**Calculated shear modulus, minimum optical phonon frequency and elastic constant C33 of crystals of space group I-42d**

The table below lists the shear modulus, minimum optical phonon frequency and elastic constant C33 of 15 crystals of space group I-42d, calculated with PBE in VASP. The chemical formula fixes the mean atomic mass, so this quantity requires no calculation.

<table>
<tr><th>crystal</th><th>shear modulus (GPa)</th><th>min. optical phonon at Γ (cm⁻¹)</th><th>C33 (GPa)</th><th>mean atomic mass (u)</th></tr>
<tr><td>SiSnC2</td><td>126.50</td><td>166</td><td>272.64</td><td>42.7</td></tr>
<tr><td>MgSnN2</td><td>59.73</td><td>160</td><td>166.39</td><td>42.8</td></tr>
<tr><td>LiBS2</td><td>39.21</td><td>159</td><td>85.04</td><td>20.5</td></tr>
<tr><td>MgZnO2</td><td>43.37</td><td>147</td><td>154.02</td><td>30.4</td></tr>
<tr><td>BeSiAs2</td><td>57.58</td><td>120</td><td>135.43</td><td>46.7</td></tr>
<tr><td>SiS2</td><td>18.83</td><td>112</td><td>46.57</td><td>30.7</td></tr>
<tr><td>ZnBeS2</td><td>46.78</td><td>110</td><td>117.72</td><td>34.6</td></tr>
<tr><td>Si2PbN4</td><td>80.98</td><td>106</td><td>181.13</td><td>45.6</td></tr>
<tr><td>LiInS2</td><td>16.91</td><td>86</td><td>55.45</td><td>46.5</td></tr>
<tr><td>ZnGeAs2</td><td>36.82</td><td>66</td><td>92.74</td><td>72.0</td></tr>
<tr><td>SiSe2</td><td>14.33</td><td>62</td><td>35.53</td><td>62.0</td></tr>
<tr><td>MgHfAs2</td><td>12.38</td><td>59</td><td>63.55</td><td>88.2</td></tr>
<tr><td>GeSe2</td><td>10.22</td><td>46</td><td>29.53</td><td>76.9</td></tr>
<tr><td>HfSe2</td><td>5.43</td><td>43</td><td>17.92</td><td>112.1</td></tr>
<tr><td>LiInTe2</td><td>10.69</td><td>43</td><td>35.73</td><td>94.2</td></tr>
</table>

For the 3 crystals that contain selenium, the mean minimum optical phonon frequency comes to 50 cm⁻¹, whereas the other crystals average 111 cm⁻¹. Across the table, the minimum optical phonon frequency is usually higher where the shear modulus is higher. The tendency does not hold for Si2PbN4 and LiBS2: Si2PbN4 has the higher shear modulus of the two, 80.98 GPa against 39.21 GPa, but its minimum optical phonon frequency, 106 cm⁻¹, is lower than that of LiBS2, 159 cm⁻¹.